# Table of band gap and ionisation energy for films that contain arsenic

This page collects the band gap and ionisation energy of 12 films that contain arsenic, as calculated with r2SCAN in VASP. Structures were not relaxed in these runs but taken from a prior relaxation with PBEsol.

\begin{tabular}{lrrrr}
\hline
crystal & crystal structure & film & band gap (eV) & ionisation energy (eV) \\
\hline
CdAs(010) & Pbca & 7.8 Å & 0.91 & 4.715 \\
In2SbAs(010) & Cm & 6.7 Å & 0.45 & 4.918 \\
Ga2In2SbAs3(11-20) & R3m & 10.6 Å & 0.97 & 5.009 \\
In5SbAs4(100) & I-4m2 & 4.4 Å & 1.41 & 5.021 \\
InAs(110) & – & 11 Å, As at the surface & 1.00 & 5.088 \\
GaIn4Sb3As2(11-20) & R3m & 4.4 Å & 1.45 & 5.105 \\
GaAs(110) & zinc blende & 22.0 Å & 1.13 & 5.136 \\
AgAsO2(001) & C2 & 18.9 Å & 2.55 & 5.252 \\
AlGaSbAs(11-20) & P3m1 & 8.4 Å & 1.42 & 5.293 \\
Al6SbAsP4(100) & – & 8 Å, Sb at the surface & 1.48 & 5.771 \\
Al4AsP3(11-20) & R3m & 9.8 Å & 1.19 & 5.851 \\
Cd2As2O7(110) & – & 11 Å, O at the surface & 2.57 & 7.614 \\
\hline
\end{tabular}

A higher ionisation energy tends to go with a larger band gap, although not in every case. This does not hold for Al4AsP3(11-20) and GaIn4Sb3As2(11-20). The ionisation energy of Al4AsP3(11-20) is higher (5.851 eV against 5.105 eV), but its band gap of 1.19 eV is smaller than the 1.45 eV of GaIn4Sb3As2(11-20). The ionisation energy of AgAsO2(001) and of AlGaSbAs(11-20) is nearly identical, at 5.252 eV and 5.293 eV, yet the band gap is 2.55 eV for AgAsO2(001) and 1.42 eV for AlGaSbAs(11-20). In this set, CdAs(010) has the lowest ionisation energy, at 4.715 eV, and Cd2As2O7(110) the highest ionisation energy, at 7.614 eV.